Table: effective electron mass, mean nearest-neighbour distance and effective hole mass of crystals of space group Cmcm

For 10 crystals of space group Cmcm, the effective electron mass, mean nearest-neighbour distance and effective hole mass were calculated with PBE using the unnamed plane-wave code, and the results are collected in the table below. The mean atomic mass is not a result of the calculations. It follows directly from the chemical formula.

```
crystal    mean atomic mass (u)  electron mass (mₑ)  mean nearest-neighbour distance (Å)  hole mass (mₑ)
CdSeO4                       43               0.354                               1.7668             1.7
Ag2SiO3                      49               0.648                               1.8190             1.2
Sc3AlGaN5                    30               0.249                               2.1364             0.3
ScBiSeO2                     73               0.550                               2.3467             0.5
Si                           28               0.298                               2.3535             0.3
La2PbO4                      78               0.642                               2.4009             1.2
CsCu2Br3                     83               0.345                               2.6802             2.7
CsCu2I3                     107               0.284                               2.8557             1.6
InPbI3                      141               0.369                               3.3011             1.6
TlPbI3                      158               0.370                               3.3093             0.8
```

Of the crystals in the table, TlPbI3 has the largest mean nearest-neighbour distance (3.3093 Å) and CdSeO4 the smallest mean nearest-neighbour distance (1.7668 Å). Crystals with a higher mean atomic mass tend to have a larger mean nearest-neighbour distance as well, although the trend is not perfect. Ag2SiO3 and Si go against this tendency. The mean atomic mass is higher for Ag2SiO3 (49 u) than for Si (28 u), whereas the mean nearest-neighbour distance of Ag2SiO3, 1.8190 Å, is smaller than that of Si, 2.3535 Å.